Each of the 11 crystals that contain caesium in the table was calculated with WC using SIESTA, and the columns give their effective electron mass, volume per atom and maximum zone-centre phonon frequency without LO shift.

```
crystal           structure  electron mass (mₑ)  volume per atom (Å³)  max. phonon at Γ, no LO shift (cm⁻¹)
Cs2IBr              Heusler                0.28                41.733                                    75
CsCu2F3                Cmcm                1.25                16.369                                   468
CsKHfF6                P3m1                0.70                17.258                                   590
CsSrF3     cubic perovskite                0.45                21.283                                   369
CsCaF3     cubic perovskite                0.44                17.842                                   388
Cs2BrCl             Heusler                0.32                35.551                                    99
CsPbBr2Cl            P4/mmm                0.20                39.309                                   155
CsHfTlF6               P3m1                0.90                17.452                                   586
CsLi3S2               P-3m1                0.39                31.288                                   681
CsCdF3     cubic perovskite                0.39                17.418                                   400
Cs2BrF              Heusler                0.35                31.554                                   115
```

The volume per atom and the effective electron mass run roughly against each other: a larger volume per atom usually comes with a smaller effective electron mass. An exception is found in CsSrF3 and CsCdF3, where the crystal with the larger volume per atom, CsSrF3 (21.283 Å³ against 17.418 Å³), has the larger effective electron mass, 0.45 mₑ against 0.39 mₑ. Averaged over the 4 crystals that contain bromine, the effective electron mass is 0.29 mₑ. For the remaining crystals the mean is 0.65 mₑ. The effective electron mass ranges from 0.20 mₑ for CsPbBr2Cl to 1.25 mₑ for CsCu2F3.